Results for crystals of space group R-3c that contain oxygen: band gaps

Listed here are the band gaps of 8 crystals of space group R-3c that contain oxygen, as obtained from revTPSS calculations run in VASP. Structural relaxation was done beforehand, with PBEsol. The mean atomic mass is given by the formula of each crystal and was not computed.

```
crystal    mean atomic mass (u)  band gap (eV)
Fe2O3                     31.94          0.000
Sc2O3                     27.58          4.415
AlBO3                     17.16          6.041
V2O3                      29.98          0.000
KBe2BO3F2                 17.10          6.572
LiBiO3                    52.78          0.795
LiNbO3                    29.57          2.649
FeCO3                     23.17          0.000
```

V2O3 and LiNbO3 have nearly the same mean atomic mass (29.98 u and 29.57 u) but clearly different band gap (0.000 eV and 2.649 eV). There is a tendency for the band gap to be smaller when the mean atomic mass is higher. Compare LiBiO3 with V2O3. The mean atomic mass of LiBiO3 is higher (52.78 u against 29.98 u), while its band gap is larger (0.795 eV against 0.000 eV), contrary to the tendency.